Band gaps for crystals of two elements

The table lists the band gaps of 10 crystals of two elements, calculated with HSE03 in VASP. The mean atomic mass is not a calculated result. It follows from the formula.

```
crystal     structure  band gap (eV)  mean atomic mass (u)
BAs       zinc blende            1.8                  42.9
K2Se     antifluorite            2.8                  52.4
K2S      antifluorite            3.1                  36.8
BeS       zinc blende            3.9                  20.5
MgS          wurtzite            4.3                  28.2
MgS       zinc blende            4.3                  28.2
AlN       zinc blende            4.3                  20.5
CaO         rock salt            5.0                  28.0
SiO2            I-42d            7.4                  20.0
NaF         rock salt            8.2                  21.0
```

Sorting by band gap roughly reverses the order by mean atomic mass: a larger band gap mostly goes with a lower mean atomic mass. An exception appears with CaO, whose band gap of 5.0 eV exceeds that of BeS (3.9 eV). Its mean atomic mass, 28.0 u, is nevertheless higher than that of BeS, 20.5 u. The band gap is largest for NaF and smallest for BAs, with values of 8.2 eV and 1.8 eV.